Here we collect 11 crystals of space group Cmm2 that contain oxygen together with their shear modulus, density and bulk modulus. Every value was calculated with PET-OMat-S, using UPET.

\begin{tabular}{lrrr}
\hline
crystal & shear modulus (GPa) & density (g/cm³) & bulk modulus (GPa) \\
\hline
Ti2NbVO8 & 57.9 & 4.53 & 177.1 \\
Zr2NbVO8 & 76.4 & 5.08 & 189.1 \\
SiGe2SnO8 & 118.0 & 5.82 & 205.2 \\
Nb2RuWO8 & 87.5 & 6.98 & 210.4 \\
Hf2NbVO8 & 83.0 & 7.13 & 201.1 \\
Hf2NbAlO8 & 102.4 & 7.14 & 198.1 \\
ZrHfTaNbO8 & 77.6 & 7.36 & 203.3 \\
Hf2SiGeO8 & 120.9 & 7.55 & 211.9 \\
NbIrRu2O8 & 88.2 & 7.61 & 237.9 \\
IrRu2MoO8 & 96.5 & 7.77 & 233.3 \\
TaIr2RuO8 & 91.5 & 9.78 & 243.4 \\
\hline
\end{tabular}

On the whole, the bulk modulus is higher where the density is higher, although this is a tendency and not a strict rule. Hf2NbAlO8 and SiGe2SnO8 go against this. Although Hf2NbAlO8 has the higher density of the two (7.14 g/cm³ and 5.82 g/cm³), its bulk modulus of 198.1 GPa is lower than the 205.2 GPa of SiGe2SnO8. Along Ti2NbVO8 4.53 g/cm³, Zr2NbVO8 5.08 g/cm³, Hf2NbVO8 7.13 g/cm³, where a single element moves down its group, the density increases steadily.